# Calculated elastic constant C11 and Debye temperature for crystals that contain calcium

Listed below are the elastic constant C11 and Debye temperature of 11 crystals that contain calcium. All values were calculated with PBE using GPAW.

| crystal | structure | C11 (GPa) | elastic Debye temperature (K) |
|---|---|---|---|
| CaAl2 | cubic Laves | 111.4 | 494.1 |
| CaPt2 | cubic Laves | 192.3 | 269.0 |
| CaPd2 | cubic Laves | 132.4 | 284.7 |
| CaIr2 | cubic Laves | 231.3 | 282.4 |
| NaCaIn3P4 | P-43m | 73.5 | 252.6 |
| CaCd | CsCl type | 44.8 | 221.4 |
| CaHfO3 | cubic perovskite | 359.6 | 524.7 |
| Ca2Si | antifluorite | 83.1 | 375.4 |
| Sr7Ca | Fm-3m | 15.9 | 137.0 |
| BaCa2AsP | P4mm | 53.8 | 179.4 |
| CaCl2 | fluorite | 86.9 | 260.3 |

CaHfO3 has the highest Debye temperature of the table, 524.7 K, and Sr7Ca the lowest, 137.0 K. The elastic constant C11 mostly increases along with the Debye temperature. CaAl2 does not follow this tendency. Compared with CaIr2, it has the higher Debye temperature (494.1 K against 282.4 K), but the lower elastic constant C11 (111.4 GPa against 231.3 GPa).